Computed band gaps in crystals that contain sulfur

For 9 crystals that contain sulfur I calculated the band gaps with HSE06@PBE, using GPAW. The results are in the table. The crystal structures had been relaxed with r2SCAN before these calculations. The mean atomic mass was derived from the formula rather than from the runs.

```
crystal,structure,band gap (eV),mean atomic mass (u)
Mg3CdS4,Cm,3.626,39
Zn2Cd4Se5S,P3m1,1.499,84
Mg2SeS,P4/mmm,3.124,40
KLuS2,R-3m,3.388,70
TaSN,C2/m,2.098,76
Na2HgS2,I4/mmm,2.532,62
Mg3ZnBe2Cd2S8,P2,3.646,40
SrMoS4,I4_1/a,1.777,52
Na2SrSiS4,I-4,3.459,36
```

The band gap and the mean atomic mass tended to move in opposite directions: where the band gap was larger, the mean atomic mass was mostly lower. One exception was KLuS2: its band gap was larger than that of SrMoS4 (3.388 eV against 1.777 eV), yet its mean atomic mass was higher (70 u against 52 u). Mg3ZnBe2Cd2S8 and Na2SrSiS4 broke the trend as well: Mg3ZnBe2Cd2S8 had the larger band gap (3.646 eV against 3.459 eV), yet its mean atomic mass was higher than that of Na2SrSiS4 (40 u against 36 u). Averaged over the 3 crystals that contain magnesium, the band gap was 3.465 eV. For the others the mean was 2.459 eV. Mg3ZnBe2Cd2S8 had the largest band gap in the table (3.646 eV), and Zn2Cd4Se5S had the smallest band gap (1.499 eV).